I calculated the formation energy, density and mean nearest-neighbour distance of 9 crystals of space group P6_3mc with PET-OMat-S. The program used was UPET 0.3.1. The results are collected in the table. The mean atomic mass column was not calculated. It comes from the formula of each crystal.

| crystal | formation energy (eV/atom) | density (g/cm³) | mean nearest-neighbour distance (Å) | mean atomic mass (u) |
|---|---|---|---|---|
| Cd2TeSe | -0.53 | 5.4 | 2.734 | 107.8 |
| Cd4Te3Se | -0.50 | 5.5 | 2.763 | 113.9 |
| KZnSb | -0.31 | 3.4 | 2.949 | 75.4 |
| SiC | -0.26 | 3.2 | 1.894 | 20.0 |
| ReBC | 0.21 | 13.2 | 1.904 | 69.7 |
| Ga5C3N | 0.32 | 5.9 | 1.992 | 44.3 |
| VBC2 | 0.44 | 3.9 | 1.749 | 21.4 |
| TaBC2 | 0.54 | 8.3 | 1.790 | 53.9 |
| NbBC2 | 0.61 | 5.0 | 1.787 | 31.9 |

Most crystals with a higher formation energy show a smaller mean nearest-neighbour distance. This does not have to hold for every pair. The trend does not hold for KZnSb and Cd2TeSe. KZnSb has a formation energy of -0.31 eV/atom, while Cd2TeSe has -0.53 eV/atom. However, KZnSb has a mean nearest-neighbour distance of 2.949 Å, which is larger than the 2.734 Å of Cd2TeSe. The 6 crystals that contain carbon have a mean formation energy of 0.31 eV/atom. The other crystals have a mean formation energy of -0.45 eV/atom.